The table lists the density of states near the Fermi level, distance to the site's neighbours and substitution energy of 10 point defects in crystals that contain platinum. The values were calculated with HSE06 in the unnamed code.

| crystal | crystal structure | defect | DOS within 0.4 eV of the Fermi level (states/eV per atom) | mean distance to neighbours (Å) | substitution energy (eV) |
|---|---|---|---|---|---|
| Mg2Pt | I4/mcm | Al-doped, cell of 24 atoms | 0.28 | 2.58 | -0.149 |
| AgPt3 | Cu3Au type | Pd-doped, cell of 32 atoms | 0.63 | 2.80 | -0.109 |
| SrPt2Si | P6_222 | Ca-doped, cell of 36 atoms | 0.30 | 3.50 | -0.072 |
| Sc4GaPt3 | R-3m | Si-doped, cell of 32 atoms | 0.43 | 3.03 | 0.211 |
| PtSn2 | fluorite | Sb-doped, cell of 24 atoms | 0.31 | 2.82 | 0.426 |
| TiPt3 | Cu3Au type | Mn-doped, cell of 32 atoms | 0.31 | 2.78 | 0.625 |
| V3Pt | Pm-3n | Mo-doped, cell of 32 atoms | 0.79 | 2.79 | 0.683 |
| PtMo3 | Pm-3n | Ni-doped, cell of 32 atoms | 0.77 | 2.70 | 0.742 |
| AlCuPt2 | P4/mmm | Au-doped, cell of 32 atoms | 0.17 | 2.76 | 0.845 |
| GaPt5P | P4/mmm | Pb-doped, cell of 28 atoms | 0.16 | 2.87 | 1.823 |

The distance to the site's neighbours does not follow the substitution energy in any clear way here. The distance to the site's neighbours of Ca-doped SrPt2Si is 3.50 Å. This is the largest value in the table. The distance to the site's neighbours of Al-doped Mg2Pt is the smallest, at 2.58 Å.